Films with (001) faces: density of states near the Fermi level and work function

The table below holds calculated values of density of states near the Fermi level and work function for 20 films with (001) faces. All of them come from LDA runs in CP2K. All structures were relaxed with PBEsol before these calculations.

| crystal | crystal structure | film | DOS within 0.2 eV of the Fermi level (states/eV per atom) | work function (eV) |
|---|---|---|---|---|
| MoSi2(001) | I4/mmm | 15.7 Å | 0.26 | 4.684 |
| ZrN(001) | rock salt | 13.7 Å | 0.30 | 2.734 |
| NaHg(001) | Cmcm | 10.3 Å | 0.35 | 3.007 |
| Al3Ag(001) | C2/m | 4.8 Å | 0.37 | 4.416 |
| NiAs2(001) | Pnnm | 8.8 Å | 0.50 | 4.870 |
| TiN(001) | rock salt | 8.4 Å | 0.51 | 3.204 |
| VC(001) | rock salt | 10.3 Å | 0.56 | 4.774 |
| Fe4B3(001) | C2/c | 11.1 Å | 0.64 | 4.673 |
| MoSi(001) | P2_13 | 9.7 Å | 0.71 | 4.562 |
| TiAl(001) | C2/m | 17.3 Å | 0.83 | 3.898 |
| Co3Se4(001) | C2/m | 5.3 Å | 0.86 | 5.021 |
| TiSi2(001) | Fddd | 6.4 Å | 0.88 | 4.057 |
| ZrNi4As2(001) | P4_2/mnm | 5.6 Å | 0.89 | 4.658 |
| LaAl4Co(001) | Pmma | 6.9 Å | 0.89 | 3.385 |
| Fe2Co(001) | Fmmm | 5.9 Å | 0.97 | 4.586 |
| TiSe(001) | Pnma | 6.2 Å | 1.00 | 4.167 |
| LaTiGe2(001) | Cmcm | 10.4 Å | 1.03 | 3.606 |
| TiNiSi(001) | Pnma | 7.0 Å | 1.03 | 4.052 |
| Mo(001) | bcc | 6.3 Å | 1.29 | 4.297 |
| Ni(001) | fcc | 3.5 Å | 1.75 | 5.159 |

The density of states near the Fermi level ranges from 0.26 states/eV per atom for MoSi2(001) to 1.75 states/eV per atom for Ni(001). Knowing the work function tells us little about the density of states near the Fermi level here.